## Calculated effective electron mass and effective hole mass of sheets that contain arsenic

Calculations with PBEsol in VASP 6.6.1 provided the effective electron mass and effective hole mass of the 10 sheets that contain arsenic in the table.

```
crystal        electron mass (mₑ)  hole mass (mₑ)
Ga3As3H2                     0.09            0.13
AgBiAs2Se6                   0.11            0.22
Sb2As2Te2SeS3                0.25            0.26
SbAs3Te3Se3                  0.10            0.29
As2Te3                       1.23            0.31
Ta2BiAsS4O4                  0.53            0.34
BiSbAs2Te3Se3                0.10            0.35
As4SeS5                      0.80            0.52
As2S3                        0.89            0.62
Mn2AsPO6                     1.43            1.24
```

The effective hole mass ranges from 0.13 mₑ for Ga3As3H2 to 1.24 mₑ for Mn2AsPO6. The effective electron mass tends to increase with the effective hole mass: crystals whose effective hole mass is larger mostly have a larger effective electron mass. An exception is BiSbAs2Te3Se3: its effective hole mass is larger than that of Sb2As2Te2SeS3 (0.35 mₑ against 0.26 mₑ), yet its effective electron mass is smaller (0.10 mₑ against 0.25 mₑ). Likewise, the effective hole mass of As4SeS5 (0.52 mₑ) is larger than that of As2Te3 (0.31 mₑ), while the effective electron mass of As4SeS5 (0.80 mₑ) is smaller than that of As2Te3 (1.23 mₑ).